This table gives 15 crystals that contain titanium with their transverse speed of sound, elastic constant C13, Poisson's ratio and bulk modulus, calculated in MACE with MACE-MPA-0.

<table>
<tr><th>crystal</th><th>transverse speed of sound (km/s)</th><th>C13 (GPa)</th><th>Poisson's ratio</th><th>bulk modulus (GPa)</th></tr>
<tr><td>Ti2MoN3 (P-3m1)</td><td>4.0</td><td>212</td><td>0.32</td><td>254.1</td></tr>
<tr><td>HfTiCrN3 (P3m1)</td><td>3.6</td><td>166</td><td>0.30</td><td>245.5</td></tr>
<tr><td>HfTiCN (P3m1)</td><td>3.7</td><td>100</td><td>0.26</td><td>231.2</td></tr>
<tr><td>TiAl2Cu (P4/mmm)</td><td>4.1</td><td>100</td><td>0.25</td><td>127.4</td></tr>
<tr><td>Ti4CrAlN2 (P-6m2)</td><td>4.4</td><td>77</td><td>0.25</td><td>153.6</td></tr>
<tr><td>Ti2Cr2AlN3 (P6_3mc)</td><td>4.5</td><td>133</td><td>0.26</td><td>191.1</td></tr>
<tr><td>La2TiSnO6 (R-3)</td><td>2.0</td><td>47</td><td>0.39</td><td>97.7</td></tr>
<tr><td>TiAlN2 (P4/mmm)</td><td>5.5</td><td>155</td><td>0.25</td><td>236.3</td></tr>
<tr><td>Ti3Nb2N5 (I4/mmm)</td><td>4.4</td><td>120</td><td>0.30</td><td>273.7</td></tr>
<tr><td>TiVB2 (P4/mmm)</td><td>5.5</td><td>79</td><td>0.25</td><td>237.8</td></tr>
<tr><td>La3Ti2AlO9 (P4/mmm)</td><td>3.8</td><td>138</td><td>0.30</td><td>202.0</td></tr>
<tr><td>Hf2Ti2C3N (R-3m)</td><td>4.5</td><td>146</td><td>0.22</td><td>265.2</td></tr>
<tr><td>TiSbO3 (R3m)</td><td>2.6</td><td>57</td><td>0.34</td><td>95.2</td></tr>
<tr><td>TiGe2SnO6 (R3m)</td><td>2.1</td><td>39</td><td>0.37</td><td>83.1</td></tr>
<tr><td>TiCo3Pt3Mo (P-4m2)</td><td>2.9</td><td>178</td><td>0.29</td><td>241.5</td></tr>
</table>

Elastic constant C13 tends to be higher where bulk modulus is higher. Ti3Nb2N5 and TiAlN2 go against this: Ti3Nb2N5 has the higher bulk modulus (273.7 GPa against 236.3 GPa) but the lower elastic constant C13 (120 GPa against 155 GPa). The 4 crystals that contain oxygen have a mean bulk modulus of 119.5 GPa, the rest 223.4 GPa.